The table below lists the minimum direct gap and formation energy of 16 crystals of four elements, calculated with PBE in the unnamed code.

```
crystal             minimum direct gap (eV)  formation energy (eV/atom)
Al7Sb3As3P (P1)                        1.52                     -0.3497
KIn2AgTe4 (I-4)                        0.47                     -0.4186
Pb4Te2SeS (Pmm2)                       0.48                     -0.4598
KLiAu2S2 (Amm2)                        2.12                     -0.6695
Na3LiFe4S8 (P1)                        0.57                     -0.7192
Na2LiRh3O6 (C2/m)                      1.36                     -1.1397
YSc4AlN6 (C2)                          1.06                     -1.6283
YSc4AlN6 (C2/m)                        0.70                     -1.6309
Li2GaInO4 (P-6m2)                      2.03                     -1.6562
Na2TaAsO6 (R-3)                        2.50                     -1.9793
Sr2GaSbO6 (P4/mmm)                     1.03                     -2.1324
Sc4Se2SO3 (C2)                         1.21                     -2.3726
SrTi2PbO6 (Pmm2)                       2.91                     -2.7267
Sc2SiGeO7 (Cm)                         4.52                     -2.8272
NaLaZr2O6 (P4/mmm)                     3.36                     -3.1351
Lu2TaNbO8 (P2)                         3.79                     -3.1590
```

- A larger minimum direct gap mostly goes with a lower formation energy in this table.
- Compare KLiAu2S2 and Sr2GaSbO6: the minimum direct gap is 2.12 eV for KLiAu2S2 and 1.03 eV for Sr2GaSbO6, so KLiAu2S2 has the larger minimum direct gap. Its formation energy, however, is higher: -0.6695 eV/atom against -2.1324 eV/atom.
- The minimum direct gap is largest for Sc2SiGeO7 and smallest for KIn2AgTe4, at 4.52 eV and 0.47 eV respectively.